## Computed density and lattice parameter a of crystals of space group P-6m2 that contain selenium

We consider 12 crystals of space group P-6m2 that contain selenium. Their density and lattice parameter a were computed in CP2K at the optB88-vdW level and are listed below. The column for mean atomic mass is taken from the formula alone, not from the calculations.

| crystal | mean atomic mass (u) | density (g/cm³) | a (Å) |
|---|---|---|---|
| Ca4As2Se | 55.59 | 2.50 | 5.015 |
| ZrSeS | 67.42 | 4.65 | 3.635 |
| ZnCdSeS | 72.21 | 4.43 | 4.176 |
| NbReSe2S2 | 83.53 | 6.72 | 3.383 |
| Cd4As2Se | 96.92 | 5.20 | 4.637 |
| TaSeS | 97.33 | 7.60 | 3.403 |
| NbWSe4 | 98.77 | 7.40 | 3.416 |
| WMoSe4 | 99.28 | 7.66 | 3.346 |
| ZnPbSe2 | 107.63 | 5.54 | 4.104 |
| TaWSe4 | 113.45 | 8.47 | 3.413 |
| TaReSe4 | 113.84 | 8.60 | 3.458 |
| HgPbSe2 | 141.43 | 6.64 | 4.385 |

The density and the lattice parameter a tend to move in opposite directions. Where the density is higher, the lattice parameter a is mostly smaller. Compare TaReSe4 and NbReSe2S2. The density of TaReSe4 is higher, at 8.60 g/cm³ against 6.72 g/cm³. Yet its lattice parameter a is larger: 3.458 Å against 3.383 Å. Compare NbReSe2S2 and HgPbSe2. Their density is nearly the same, 6.72 g/cm³ and 6.64 g/cm³. Their lattice parameter a, however, differs clearly: 3.383 Å and 4.385 Å.